Mean nearest-neighbour distance, band gap and density of crystals of space group P2_1/c

For 6 crystals of space group P2_1/c, mean nearest-neighbour distance, band gap and density were calculated with optB88-vdW, using SIESTA. The mean atomic mass is not a calculated result. It follows from the formula.

```json
[
  {"crystal": "HfO2", "mean nearest-neighbour distance (Å)": 2.08, "band gap (eV)": 3.93, "mean atomic mass (u)": 70.16, "density (g/cm³)": 9.948},
  {"crystal": "NaSb", "mean nearest-neighbour distance (Å)": 3.08, "band gap (eV)": 0.34, "mean atomic mass (u)": 72.38, "density (g/cm³)": 4.001},
  {"crystal": "PdPtGe2", "mean nearest-neighbour distance (Å)": 2.54, "band gap (eV)": 0.00, "mean atomic mass (u)": 111.69, "density (g/cm³)": 10.814},
  {"crystal": "InTeI", "mean nearest-neighbour distance (Å)": 2.94, "band gap (eV)": 0.84, "mean atomic mass (u)": 123.11, "density (g/cm³)": 5.518},
  {"crystal": "SbTeI", "mean nearest-neighbour distance (Å)": 2.98, "band gap (eV)": 0.87, "mean atomic mass (u)": 125.42, "density (g/cm³)": 5.378},
  {"crystal": "AuTeI", "mean nearest-neighbour distance (Å)": 2.76, "band gap (eV)": 0.49, "mean atomic mass (u)": 150.49, "density (g/cm³)": 7.435}
]
```

- Of all crystals here, NaSb has the largest mean nearest-neighbour distance and HfO2 the smallest.
- Crystals with a larger mean nearest-neighbour distance mostly have a lower density.
- Compare PdPtGe2 and HfO2: the mean nearest-neighbour distance is larger for PdPtGe2 (2.54 Å, against 2.08 Å), but the density is higher (10.814 g/cm³, against 9.948 g/cm³).